We calculate elastic constant C13 and lattice parameter a for 6 crystals of space group P-3m1 that contain tin with PBEsol, using Quantum ESPRESSO 7.5, and list them below.

```
crystal	C13 (GPa)	a (Å)
CuAuSn2	63.8	4.2290
CuAgSn2	57.1	4.2026
SnPb2S3	46.8	4.1324
Sn3Te2S	39.1	4.3202
GeSn	31.1	4.2839
BaSn2Sb2	19.2	5.3620
```

A larger lattice parameter a mostly comes with a lower elastic constant C13. Not every pair follows the rule. The lattice parameter a of CuAuSn2 is larger than that of SnPb2S3, 4.2290 Å against 4.1324 Å, yet its elastic constant C13, 63.8 GPa, is higher than that of SnPb2S3, 46.8 GPa. Of all entries, BaSn2Sb2 shows the lowest elastic constant C13, 19.2 GPa, and CuAuSn2 the highest elastic constant C13, 63.8 GPa.